This table lists the density and volume per atom of 6 crystals of four elements, calculated with MACE-MPA-0 in MACE.

```
crystal     structure  density (g/cm³)  volume per atom (Å³)
ZrTi3V2N6        Pmm2             5.95                 9.782
HfTi2WO8         Pmmm             6.94                11.688
Mg3ScAlO6         R3m             3.04                11.968
ZrHfCN           Pmm2             9.92                12.373
NaLa2TaO6      P2_1/c             6.71                14.301
Li2MnCoAs2      P-4m2             5.11                15.035
```

There is no clear connection between the volume per atom and the density for these crystals. Density here is simply mean atomic mass divided by volume per atom. If the mass is in u and the volume in Å³, the factor 1.6605 turns this into g/cm³. Among these, Li2MnCoAs2 has the largest volume per atom (15.035 Å³) and ZrTi3V2N6 has the smallest volume per atom (9.782 Å³).